The table listed the density of states near the Fermi level and volume per atom of 18 crystals of space group Pm-3n, calculated with r2SCAN in the unnamed plane-wave code.

| crystal | DOS within 0.2 eV of the Fermi level (states/eV per atom) | volume per atom (Å³) |
|---|---|---|
| AlCu3 | 0.3 | 12.23 |
| Ta3Sb | 0.3 | 18.29 |
| Ta3Ir | 0.4 | 16.98 |
| Ga3Pt | 0.4 | 15.64 |
| Mo | 0.5 | 15.89 |
| Cr3Si | 0.6 | 11.24 |
| GaRe3 | 0.7 | 14.59 |
| Cr3Ge | 0.7 | 11.75 |
| Ta | 0.8 | 18.49 |
| Re3Si | 0.9 | 14.16 |
| Re3Sn | 1.0 | 16.00 |
| NiMo3 | 1.0 | 14.32 |
| Ti3Pt | 1.1 | 15.83 |
| Ti3Ir | 1.3 | 15.58 |
| V3Pb | 1.3 | 15.54 |
| Cr3Rh | 1.5 | 12.11 |
| Nb3Al | 1.5 | 17.42 |
| V3Ga | 1.7 | 13.42 |

The volume per atom ranged from 11.24 Å³ for Cr3Si to 18.49 Å³ for Ta. The volume per atom of a crystal here gave no useful indication of its density of states near the Fermi level. Taken separately, the 3 crystals that contain chromium averaged 11.70 Å³ in volume per atom, while the others averaged 15.63 Å³.